Crystals of space group I4_1/amd: mean nearest-neighbour distance and density

Listed here are 11 crystals of space group I4_1/amd with their mean nearest-neighbour distance and density. All values were calculated with EAM in LAMMPS 22 Jul 2025.

| crystal | mean nearest-neighbour distance (Å) | density (g/cm³) |
|---|---|---|
| PdPt | 2.746 | 17.003 |
| AgPt | 2.769 | 16.528 |
| TaW | 2.793 | 18.065 |
| Co3Ni2Pt | 2.496 | 11.851 |
| TiAl2 | 2.833 | 3.395 |
| Al2Cu | 2.564 | 4.391 |
| NiPd | 2.638 | 10.435 |
| CoCu | 2.524 | 8.903 |
| TaMo | 2.785 | 13.820 |
| CuPt | 2.612 | 16.764 |
| AlAg | 2.868 | 6.679 |

Among these crystals, the largest mean nearest-neighbour distance belongs to AlAg, at 2.868 Å, and the smallest to Co3Ni2Pt, at 2.496 Å. Between density and mean nearest-neighbour distance, the table shows no evident trend.